Maximum gap near the Fermi level and maximum atomic spin moment of point defects in crystals that contain oxygen, a worked exercise

Consider the following 13 point defects in crystals that contain oxygen. Their maximum gap near the Fermi level and maximum atomic spin moment were calculated using VASP 6.6.1 at the r2SCANh level, and the results are given in the table. The crystal structures had been relaxed beforehand with PBEsol.

```
crystal     crystal structure                                              defect  max. gap near the Fermi level (eV)  max. spin moment of an atom (μB)
TaAgO3                   R-3c                          Ti-doped, cell of 40 atoms                               2.584                             0.076
MgCdSn2O6                  R3                                              25% Al                               2.928                             0.129
GeC3O8                     C2                           B-doped, cell of 24 atoms                               5.234                             0.171
Mg2SnO4                spinel                          In-doped, cell of 28 atoms                               2.890                             0.195
CoAgO2               P6_3/mmc                          Mg-doped, cell of 32 atoms                               1.482                             0.229
Mg3ZnO4                  R-3m                        Zn vacancy, cell of 31 atoms                               4.773                             0.240
Li8SnO6                   R-3                                            12.5% Pb                               1.140                             0.323
MgZnO2                   R-3m                           N-doped, cell of 28 atoms                               3.042                             0.394
Y2TeO6                    R-3                         Y vacancy, cell of 35 atoms                               2.321                             0.593
MgZn4CdO6                Pmm2                          Cu-doped, cell of 24 atoms                               1.494                             0.724
ZrHfO4                 I4_1/a                          Ta-doped, cell of 24 atoms                               4.108                             0.727
SiO2                   P3_121                        Si vacancy, cell of 26 atoms                               3.220                             0.848
V2NiTe2O10                P-1  O vacancy (next to 1 Te and 2 V), cell of 29 atoms                               1.819                             1.687
```

Knowing the maximum gap near the Fermi level of a crystal in this table tells us little about its maximum atomic spin moment. Of all the crystals listed, the O vacancy in V2NiTe2O10 has the largest maximum atomic spin moment (1.687 μB) and Ti-doped TaAgO3 the smallest (0.076 μB).